### Computed volume per atom and density for crystals that contain nickel

The table below lists the volume per atom and density of 13 crystals that contain nickel, calculated with PET-MAD-S 1.6 in UPET. No calculation is involved in the mean atomic mass, which is obtained from the formula of each crystal.

```
crystal             mean atomic mass (u)  volume per atom (Å³)  density (g/cm³)
NiCu2O3 (P4_2/mmc)                 38.96                 10.32            6.272
Ni4N (P-43m)                       49.76                 10.47            7.888
CoNi3Si4 (R3)                      43.42                 10.93            6.596
Ni4SiGe (Pmn2_1)                   55.91                 11.08            8.377
VNi2 (Immm)                        56.11                 11.09            8.404
Na2NiO2 (Immm)                     27.33                 12.18            3.726
NiPtSi2 (Pmc2_1)                   77.49                 13.37            9.627
TiNi (P2_1/m)                      53.28                 13.62            6.497
GaNi2Sb (Pmn2_1)                   77.22                 14.96            8.572
Ta2Ni (I4/mcm)                    140.20                 15.33           15.186
NiSb (NiAs type)                   90.23                 17.08            8.770
NiAuPdSn (P3m1)                   120.20                 18.19           10.971
NiCuPd2Sn4 (C2/m)                 101.24                 18.93            8.881
```

Across the table, the mean atomic mass is usually higher where the volume per atom is larger. Compared with Ni4N, Na2NiO2 has a larger volume per atom (12.18 Å³ versus 10.47 Å³) but a lower mean atomic mass (27.33 u versus 49.76 u), contrary to the general pattern. Of the crystals listed, NiCuPd2Sn4 has the largest volume per atom, at 18.93 Å³, and NiCu2O3 has the smallest, at 10.32 Å³.